### Maximum gap near the Fermi level and substitution energy of point defects in crystals that contain sodium

In this experiment 14 point defects in crystals that contain sodium were calculated with PBE in VASP 6.6.1, and their maximum gap near the Fermi level and substitution energy are set out below.

```
crystal         crystal structure                                                               defect  max. gap near the Fermi level (eV)  substitution energy (eV)
BaNaPdH3                 P6_3/mmc                                           Li-doped, cell of 36 atoms                               1.378                      -0.2
Ba2NaLiH6                   Fm-3m                                           Pb-doped, cell of 40 atoms                               1.444                       3.4
Na2LiF3                     P-3m1                                           Mg-doped, cell of 24 atoms                               5.737                       1.9
Na2Ga2Se3                    C2/m                                            S-doped, cell of 28 atoms                               1.207                      -0.1
NaSnP                      Cmc2_1  Ge-doped, +1% biaxial strain in the (10-10) plane, cell of 24 atoms                               0.388                       1.2
Cs2NaInF6                   Fm-3m                                           Li-doped, cell of 40 atoms                               5.257                       0.1
K2NaInP2                     C2/c                                           Sn-doped, cell of 24 atoms                               0.858                       0.8
RbNaH2O2                       Pm                                           Ba-doped, cell of 36 atoms                               2.475                      -1.4
NaLiAl2O4                      Pc                                           Mg-doped, cell of 32 atoms                               3.580                       1.6
NaNbO3                        R3c                                           Zr-doped, cell of 30 atoms                               2.842                       0.7
Ba3Na2SrLi2H12              P-4m2                                           Hg-doped, cell of 40 atoms                               1.624                       3.4
Na2Te                        Pnma                                           As-doped, cell of 24 atoms                               1.131                       2.4
Na3Sb                    P6_3/mmc                                           Ca-doped, cell of 24 atoms                               0.340                       0.0
NaLiAg2O2                    C2/c                                           Pb-doped, cell of 24 atoms                               1.214                       2.6
```

No clear relation between the maximum gap near the Fermi level and the substitution energy appears in this table. S-doped Na2Ga2Se3 and Pb-doped NaLiAg2O2 are close in maximum gap near the Fermi level, at 1.207 eV and 1.214 eV, yet distinctly apart in substitution energy, at -0.1 eV and 2.6 eV.

Defect energies are for neutral defects, with atoms exchanged with the pure elements.